This table presents the lattice parameter c and c-axis Drude plasma energy of 16 crystals of the NiAs type. The values were computed with r2SCAN using the unnamed plane-wave code.

```json
[
  {"crystal": "TiP", "c (Å)": 5.9322, "c-axis Drude plasma energy (eV)": 4.7},
  {"crystal": "ZrAs", "c (Å)": 6.5816, "c-axis Drude plasma energy (eV)": 4.7},
  {"crystal": "IrSn", "c (Å)": 5.6362, "c-axis Drude plasma energy (eV)": 5.2},
  {"crystal": "NiSb", "c (Å)": 5.1227, "c-axis Drude plasma energy (eV)": 6.1},
  {"crystal": "NiS", "c (Å)": 5.2136, "c-axis Drude plasma energy (eV)": 5.6},
  {"crystal": "PtSb", "c (Å)": 5.5187, "c-axis Drude plasma energy (eV)": 6.4},
  {"crystal": "TaP", "c (Å)": 6.6757, "c-axis Drude plasma energy (eV)": 3.5},
  {"crystal": "WP", "c (Å)": 6.4183, "c-axis Drude plasma energy (eV)": 7.3},
  {"crystal": "NbCu", "c (Å)": 4.6845, "c-axis Drude plasma energy (eV)": 2.7},
  {"crystal": "AuSn", "c (Å)": 5.5938, "c-axis Drude plasma energy (eV)": 7.0},
  {"crystal": "NiTe", "c (Å)": 5.2904, "c-axis Drude plasma energy (eV)": 6.6},
  {"crystal": "PtTe", "c (Å)": 5.6113, "c-axis Drude plasma energy (eV)": 8.4},
  {"crystal": "NbS", "c (Å)": 6.6265, "c-axis Drude plasma energy (eV)": 6.1},
  {"crystal": "PdSb", "c (Å)": 5.6394, "c-axis Drude plasma energy (eV)": 6.8},
  {"crystal": "CuPt", "c (Å)": 4.7327, "c-axis Drude plasma energy (eV)": 6.0},
  {"crystal": "NbAs", "c (Å)": 6.9497, "c-axis Drude plasma energy (eV)": 2.4}
]
```

The values of the lattice parameter c and the c-axis Drude plasma energy vary independently of each other in this table, as far as can be seen. Among the crystals in the table, PtTe has the highest c-axis Drude plasma energy, at 8.4 eV, while NbAs has the lowest, at 2.4 eV.

With lattice parameters c of 5.6362 Å and 5.6113 Å, IrSn and PtTe are almost alike in this respect, whereas their c-axis Drude plasma energies, 5.2 eV and 8.4 eV, are clearly apart. Averaged over the 3 crystals that contain niobium, the c-axis Drude plasma energy is 3.7 eV. For the remaining crystals the average is 6.0 eV.